## Crystals that contain sulfur: band gap and bulk modulus

This entry collects calculated values of the band gap and bulk modulus for 6 crystals that contain sulfur. All calculations were carried out in SIESTA at the PBEsol+D3(BJ) level. It is generally the case that PBEsol+D3(BJ) gives band gaps smaller than those measured.

```
crystal     structure  band gap (eV)  bulk modulus (GPa)
MgS         rock salt           2.73                82.9
MgCdS2          P-4m2           2.21                62.6
Zn4SeS3         P-43m           2.08                80.2
MgZnIn4S8       F-43m           1.50                76.9
Al2SeS            R3m           1.06                38.2
Cd3HgSe2S2       Pmm2           0.46                62.5
```

Crystals with a higher bulk modulus tend, on the whole, to have a larger band gap as well. Zn4SeS3 and MgCdS2 illustrate that the relation is not strict: Zn4SeS3 has the higher bulk modulus of the two (80.2 GPa against 62.6 GPa), yet the smaller band gap (2.08 eV against 2.21 eV). For the subset of 3 crystals that contain selenium, the average bulk modulus amounts to 60.3 GPa, whereas the other crystals give an average of 74.1 GPa.